Here we look at 9 crystals that contain hafnium. Their formation energy, net spin moment per atom and volume per atom were calculated with PBE, using VASP 6.6.1, and are given in the table.

```
crystal                formation energy (eV/atom)  net moment per atom (μB)  volume per atom (Å³)
Zr6Hf3NiW4 (P6_3/mmc)                      -0.130                       0.0                 20.21
HfVS4 (Pc)                                 -1.030                       0.2                 18.89
Hf8MnCo2Ni (C222)                          -0.248                       0.0                 18.12
HfCdNi (P-62m)                             -0.194                       0.0                 17.32
Hf3Ga3FePd2 (P-6)                          -0.655                       0.0                 16.67
ZrHfMnSi4 (Cmcm)                           -0.595                       0.3                 15.96
Hf3Fe4Si6 (I4/mmm)                         -0.566                       0.0                 14.49
Hf2Mn3Ni (P6_3/mmc)                        -0.298                       0.0                 13.88
HfMnIr2B2 (P-62m)                          -0.663                       0.3                 11.97
```

- The formation energy ranges from -1.030 eV/atom for HfVS4 up to -0.130 eV/atom for Zr6Hf3NiW4.
- When we compare the formation energy with the net spin moment per atom, we see that a higher formation energy usually comes with a smaller net spin moment per atom.
- This does not hold for ZrHfMnSi4 and HfVS4, though: the formation energy of ZrHfMnSi4 is higher (-0.595 eV/atom compared with -1.030 eV/atom), yet its net spin moment per atom is larger than that of HfVS4 (0.3 μB compared with 0.2 μB).
- Hf3Ga3FePd2 and HfMnIr2B2 have nearly the same formation energy (-0.655 eV/atom and -0.663 eV/atom), but their net spin moments per atom are clearly different (0.0 μB and 0.3 μB).
- The 4 crystals that contain nickel have a mean formation energy of -0.217 eV/atom, compared with -0.702 eV/atom for the others.